Using revPBE in VASP, we computed the density of states near the Fermi level and net spin moment per atom of 11 crystals that contain iron. The table summarizes what came out. Keep in mind that the geometries come from an earlier relaxation with PBE. The mean atomic mass in the table is not a calculated result. It follows directly from the formula. These results do not establish that each crystal can be made. Some of them exist only as calculated structures.

| crystal | structure | mean atomic mass (u) | DOS within 0.2 eV of the Fermi level (states/eV per atom) | net moment per atom (μB) |
|---|---|---|---|---|
| FeMoPbP | Pm | 97.49 | 0.53 | 0.24 |
| Cr2FeSe2S2 | C2/m | 54.56 | 0.54 | 0.29 |
| FeMoBiP | Pm | 97.94 | 0.81 | 0.32 |
| FeSi | P6/mmm | 41.97 | 0.69 | 0.59 |
| Fe2NiRuB2 | Fmm2 | 48.85 | 0.79 | 0.81 |
| Fe2CoNiB2 | Fmm2 | 41.82 | 0.90 | 0.86 |
| MnFe2NiB2 | Fmm2 | 41.16 | 0.60 | 1.01 |
| FeCuSeO | P3m1 | 53.59 | 0.64 | 1.08 |
| FeNi | C2/m | 57.27 | 0.93 | 1.63 |
| Fe2CoCu | Pmmm | 58.54 | 0.88 | 1.69 |
| Fe3Pt | Cu3Au type | 90.65 | 1.09 | 2.14 |

The largest net spin moment per atom in the table belongs to Fe3Pt, and the smallest net spin moment per atom belongs to FeMoPbP. The table shows a positive tendency between density of states near the Fermi level and net spin moment per atom. A higher density of states near the Fermi level mostly comes with a larger net spin moment per atom. A counterexample: FeMoBiP (density of states near the Fermi level 0.81 states/eV per atom, net spin moment per atom 0.32 μB) and MnFe2NiB2 (density of states near the Fermi level 0.60 states/eV per atom, net spin moment per atom 1.01 μB). The density of states near the Fermi level of FeMoBiP is higher, yet its net spin moment per atom is smaller. A second exception is Fe2NiRuB2, which has a higher density of states near the Fermi level than FeCuSeO (0.79 states/eV per atom against 0.64 states/eV per atom), yet its net spin moment per atom is smaller than that of FeCuSeO (0.81 μB against 1.08 μB).